### Crystals of two elements: density, band gap, mean nearest-neighbour distance and effective electron mass

For 9 crystals of two elements, density, band gap, mean nearest-neighbour distance and effective electron mass were calculated with optB88-vdW using CP2K 2026.2. The results are listed below.

| crystal | structure | density (g/cm³) | band gap (eV) | mean nearest-neighbour distance (Å) | electron mass (mₑ) |
|---|---|---|---|---|---|
| SF6 | Im-3m | 2.57 | 5.344 | 1.61 | 1.048 |
| HfO2 | I4_1/amd | 8.39 | 4.541 | 2.05 | 0.608 |
| HfO2 | P2_1/c | 10.24 | 4.130 | 2.07 | 1.313 |
| ZrO2 | I4_1/amd | 4.66 | 3.902 | 2.09 | 0.627 |
| TeO2 | P4_12_12 | 5.77 | 2.660 | 1.96 | 0.759 |
| GeO2 | I4_1/amd | 5.28 | 1.860 | 1.89 | 0.241 |
| Rb2S | antifluorite | 2.89 | 1.855 | 3.36 | 0.323 |
| Rb2Se | antifluorite | 3.19 | 1.644 | 3.48 | 0.296 |
| Ag3P | ReO3 type | 5.15 | 1.539 | 2.43 | 0.314 |

In most pairs of crystals, the one with the larger band gap also has the larger effective electron mass. HfO2 (I4_1/amd) and TeO2 run against this tendency. HfO2 (I4_1/amd) has the larger band gap, 4.541 eV against 2.660 eV, yet its effective electron mass is smaller: 0.608 mₑ against 0.759 mₑ.